Using VASP 6.6.1, the effective electron mass, mean nearest-neighbour distance and minimum direct gap of 10 crystals of space group Imm2 that contain oxygen were calculated with r2SCAN. The results are set out in the table below. The column for mean atomic mass is included for comparison. It is fixed by the formula rather than obtained from the calculations.

| crystal | mean atomic mass (u) | electron mass (mₑ) | mean nearest-neighbour distance (Å) | minimum direct gap (eV) |
|---|---|---|---|---|
| Zn4Cd3O7 | 51 | 0.10 | 2.025 | 0.44 |
| MgZn2O3 | 34 | 0.27 | 1.966 | 1.98 |
| Cd2SiH2O5 | 33 | 0.42 | 1.504 | 2.90 |
| Hf2SiGeO8 | 49 | 0.45 | 1.857 | 3.16 |
| Zn3Sn2O5 | 51 | 0.47 | 1.986 | 2.31 |
| SrCaZr2O6 | 41 | 0.74 | 2.156 | 4.30 |
| LaYAl2O6 | 38 | 0.77 | 1.983 | 4.67 |
| Si3Sn2O10 | 32 | 0.84 | 1.679 | 3.93 |
| ZrHfSi2O8 | 38 | 1.29 | 1.803 | 3.64 |
| LaSc3O6 | 37 | 2.10 | 2.095 | 4.14 |

The largest minimum direct gap in the table belongs to LaYAl2O6, at 4.67 eV, and the smallest to Zn4Cd3O7, at 0.44 eV. By and large, minimum direct gap and effective electron mass rise together in this table, with a larger minimum direct gap usually meaning a larger effective electron mass. An exception is SrCaZr2O6: its minimum direct gap is larger than that of ZrHfSi2O8 (4.30 eV against 3.64 eV), yet its effective electron mass is smaller (0.74 mₑ against 1.29 mₑ). Likewise, LaYAl2O6 and LaSc3O6 do not follow the pattern. The minimum direct gap of LaYAl2O6 is larger than that of LaSc3O6 (4.67 eV and 4.14 eV respectively), whereas its effective electron mass is smaller (0.77 mₑ against 2.10 mₑ). Dividing the table into the 3 crystals that contain zinc and those that do not gives mean minimum direct gap values of 1.58 eV and 3.82 eV respectively.